Listed below are the calculated static permittivity, Young's modulus, Poisson's ratio and lattice parameter a of 10 crystals of space group Fm-3m that contain oxygen. The calculations were done with PBE in VASP.

```
crystal    static relative permittivity  Young's modulus (GPa)  Poisson's ratio  a (Å)
K2TaSbO6                           21.2                    287           0.2171   8.04
K2NbSbO6                           25.9                    276           0.2176   8.04
Sr2HfGeO6                          31.1                    252           0.2486   7.97
Ba2NbAlO6                          32.9                    232           0.2538   8.05
Ba2TiSnO6                          37.0                    233           0.2386   8.22
Ba2HfPbO6                          45.3                    192           0.2550   8.52
Ba2ZrPbO6                          45.7                    186           0.2551   8.57
Na2NbSbO6                          47.7                    260           0.2481   7.92
Sr2TiSnO6                          55.3                    231           0.2519   8.05
Ba2TiPbO6                          62.7                    195           0.2516   8.37
```

Among the crystals in the table, Ba2ZrPbO6 has the highest Poisson's ratio (0.2551) and K2TaSbO6 has the lowest Poisson's ratio (0.2171). Looking down the table, one sees that the Young's modulus mostly runs opposite to the Poisson's ratio: crystals with a higher Poisson's ratio usually have a lower Young's modulus. Ba2NbAlO6 is an exception to this trend: its Poisson's ratio is higher than that of Ba2TiPbO6 (0.2538 against 0.2516), yet its Young's modulus is higher (232 GPa against 195 GPa). The series Ba2TiPbO6 0.2516, Ba2ZrPbO6 0.2551, Ba2HfPbO6 0.2550 differs in a single element, taken from successive rows of one group, yet the Poisson's ratio shows no steady trend along it. For the 3 crystals that contain antimony, the mean Poisson's ratio comes to 0.2276. The other crystals give a mean of 0.2507.